## Calculated density of states near the Fermi level and substitution energy of point defects in crystals that contain oxygen

The table below gives the density of states near the Fermi level and substitution energy of 19 point defects in crystals that contain oxygen. All values come from PBEsol calculations carried out in the unnamed plane-wave code.

| crystal | crystal structure | defect | DOS within 0.4 eV of the Fermi level (states/eV per atom) | substitution energy (eV) |
|---|---|---|---|---|
| InCu3O2 | R-3m | Ni-doped, cell of 24 atoms | 0.215 | 0.1 |
| CuMoO4 | P-1 | F-doped, cell of 24 atoms | 0.289 | -1.3 |
| LuCu2O4 | I4_1/a | Hg-doped, cell of 28 atoms | 0.377 | 1.5 |
| LaCu7O12 | Im-3 | Pt-doped, cell of 40 atoms | 0.497 | -0.6 |
| Mg2VO4 | spinel | Fe-doped, cell of 28 atoms | 0.346 | 2.4 |
| SrRuO3 | Imma | F-doped, cell of 30 atoms | 0.580 | -0.6 |
| RuO2 | P4_2/mnm | As-doped, cell of 24 atoms | 0.609 | -0.1 |
| CaCuO2 | P4/mmm | Cl-doped, cell of 32 atoms | 0.165 | 2.0 |
| Hf6O | P-31c | P-doped, cell of 42 atoms | 0.609 | 4.0 |
| Ba2IrO4 | I4/mmm | Se-doped, cell of 35 atoms | 0.478 | 3.0 |
| IrO2 | rutile | Pt-doped, cell of 24 atoms | 0.461 | 1.1 |
| La3GaO | Pm-3m | N-doped, cell of 35 atoms | 0.664 | 2.7 |
| Ba2Nb5O9 | P4/mmm | Sb-doped, cell of 32 atoms | 0.229 | 4.9 |
| MgCo3O4 | P2/m | Ni-doped, cell of 32 atoms | 0.701 | 0.1 |
| La3SnO3 | C2/m | As-doped, cell of 28 atoms | 0.227 | 4.4 |
| MgCu2O3 | Pmmn | F-doped, cell of 48 atoms | 0.377 | -0.6 |
| TiIrO4 | Cmmm | Al-doped, cell of 24 atoms | 0.353 | -5.8 |
| CaNi4O8 | R-3m | Co-doped, cell of 26 atoms | 0.606 | -1.0 |
| NbO | Pm-3m | B-doped, cell of 24 atoms | 0.337 | 6.0 |

For the density of states near the Fermi level, Ni-doped MgCo3O4 marks the upper end of the table at 0.701 states/eV per atom, and Cl-doped CaCuO2 marks the lower end at 0.165 states/eV per atom. The density of states near the Fermi level does not follow the substitution energy in any evident way here. Throughout, the defects are neutral, and the pure elements serve as the reference for the atoms that are exchanged.